# Crystals of space group Cmcm that contain tin: mean nearest-neighbour distance and lattice parameter b

We calculated the mean nearest-neighbour distance and lattice parameter b of 6 crystals of space group Cmcm that contain tin with LDA, using VASP. The results are summarized in the table.

| crystal | mean nearest-neighbour distance (Å) | b (Å) |
|---|---|---|
| KSn | 3.2116 | 12.739 |
| BaSn | 3.2429 | 12.359 |
| CaSn | 3.0304 | 11.303 |
| CaSn2O5 | 2.0483 | 10.713 |
| MgSn2O5 | 2.0044 | 10.291 |
| WSiSn | 2.7070 | 8.379 |

On the whole, the mean nearest-neighbour distance and the lattice parameter b rise together: a larger mean nearest-neighbour distance mostly goes with a larger lattice parameter b. For BaSn and KSn, the relation is reversed. The mean nearest-neighbour distance of BaSn is larger (3.2429 Å against 3.2116 Å), but its lattice parameter b is smaller (12.359 Å against 12.739 Å). Of all entries, MgSn2O5 shows the smallest mean nearest-neighbour distance, 2.0044 Å, while BaSn shows the largest, 3.2429 Å.